We calculate the mean nearest-neighbour distance and Debye temperature of 16 crystals that contain aluminium. We use SevenNet-l3i5+D3(BJ) and run the calculations in SevenNet. The table below shows the results. The column of mean atomic mass needs no calculation. The formula determines it.

```
crystal,structure,mean nearest-neighbour distance (Å),elastic Debye temperature (K),mean atomic mass (u)
AlIn3Sb2P2,R3m,2.61,213.6,84.61
Al4SbAs3,P3m1,2.49,300.4,56.81
AlIn2P3,P3m1,2.45,331.1,58.26
Al4SbAs2P,Amm2,2.44,322.1,51.31
AlGaAg2S4,I-4,2.33,220.8,55.09
Sc5Al3N8,R-3m,2.13,804.9,26.11
AlGaIn6N8,Pm,2.06,404.4,56.11
Zn2AlAgS2O2,Fmm2,2.04,287.8,45.22
YSc2AlO6,P-6m2,2.02,522.6,30.18
Zn2AlIn3O8,R-3m,2.02,466.3,45.01
YAl2Ga2InN6,C2,1.98,475.3,40.10
AlInO3,Imma,1.95,618.5,37.96
AlInO3,R3c,1.94,606.9,37.96
YScAl2O6,P-3m1,1.92,672.0,28.38
LaAlCu2O4,C2/m,1.90,382.1,44.62
AlGaCu2O4,P-3m1,1.89,514.2,35.97
```

As a rule, a higher Debye temperature comes with a lower mean atomic mass. The rule is a tendency, not a law. An exception is AlIn2P3 against AlGaAg2S4: AlIn2P3 has the higher Debye temperature of the two (331.1 K against 220.8 K), yet its mean atomic mass of 58.26 u is higher than that of AlGaAg2S4 (55.09 u). We see the same break with AlGaIn6N8 and Zn2AlAgS2O2. For AlGaIn6N8, the Debye temperature is 404.4 K and the mean atomic mass is 56.11 u. For Zn2AlAgS2O2, the Debye temperature is 287.8 K and the mean atomic mass is 45.22 u. So AlGaIn6N8 has the higher Debye temperature, yet its mean atomic mass is higher. The 3 crystals that contain scandium have a mean Debye temperature of 666.5 K. The others have a mean of 395.7 K. At the top of the Debye temperature scale stands Sc5Al3N8, with 804.9 K. At the bottom stands AlIn3Sb2P2, with 213.6 K.

Calculations like these leave open whether each crystal can actually be made. A few may exist only on paper.